## A table of density and density of states near the Fermi level for crystals of space group F-43m

We calculated the density and density of states near the Fermi level of 18 crystals of space group F-43m with LDA, using GPAW, and list them in the table. Unlike the other columns, the mean atomic mass is not calculated but taken from the chemical formula.

| crystal | density (g/cm³) | DOS within 0.2 eV of the Fermi level (states/eV per atom) | mean atomic mass (u) |
|---|---|---|---|
| Li2InCd | 5.738 | 0.241 | 60.3 |
| Li2CuSn | 5.656 | 0.245 | 49.0 |
| Li2PtSb | 9.127 | 0.293 | 82.7 |
| Li2GaRh | 6.137 | 0.321 | 46.6 |
| ScAlCdAu | 8.975 | 0.334 | 95.3 |
| Li2InPt | 8.918 | 0.344 | 80.9 |
| Li2InPd | 6.459 | 0.361 | 58.8 |
| ScAlCdAg | 6.899 | 0.369 | 73.1 |
| NbAlCuPt | 10.875 | 0.588 | 94.6 |
| YCu4Pt | 10.958 | 0.590 | 89.7 |
| LuCu4Pt | 13.035 | 0.600 | 104.0 |
| LaYAl4 | 4.563 | 0.669 | 56.0 |
| ZrZnIr4 | 16.410 | 0.775 | 154.2 |
| TaMnAlRu | 11.261 | 0.884 | 91.0 |
| TiAlIrW | 13.164 | 0.989 | 112.7 |
| TiAlRuW | 10.553 | 1.034 | 89.9 |
| TiNbCu4 | 8.537 | 1.659 | 65.8 |
| TiCo4Mo | 9.224 | 1.672 | 63.3 |

Among these crystals, LaYAl4 has the lowest density, 4.563 g/cm³, and ZrZnIr4 the highest, 16.410 g/cm³. The mean atomic mass and the density largely go together: a higher mean atomic mass usually comes with a higher density.

One exception is ScAlCdAu, which has a higher mean atomic mass than YCu4Pt (95.3 u against 89.7 u) but a lower density (8.975 g/cm³ against 10.958 g/cm³). The atoms of ScAlCdAu are heavier than those of YCu4Pt, yet ScAlCdAu is the less dense crystal. The reason is its volume per atom of 17.64 Å³, compared with 13.59 Å³ for YCu4Pt, since density is the mean atomic mass divided by this volume. The same departure appears when Li2InPt is set against TiCo4Mo, since Li2InPt has the higher mean atomic mass of the two (80.9 u versus 63.3 u) while its density is lower, at 8.918 g/cm³ as opposed to 9.224 g/cm³. Density is the mean atomic mass divided by the volume per atom, so a crystal with heavier atoms can still be less dense if each atom takes up enough room. This is the case for Li2InPt, with 15.07 Å³ per atom against 11.39 Å³ for TiCo4Mo. The mean density is 7.006 g/cm³ for the 6 crystals that contain lithium and 10.371 g/cm³ for those that do not.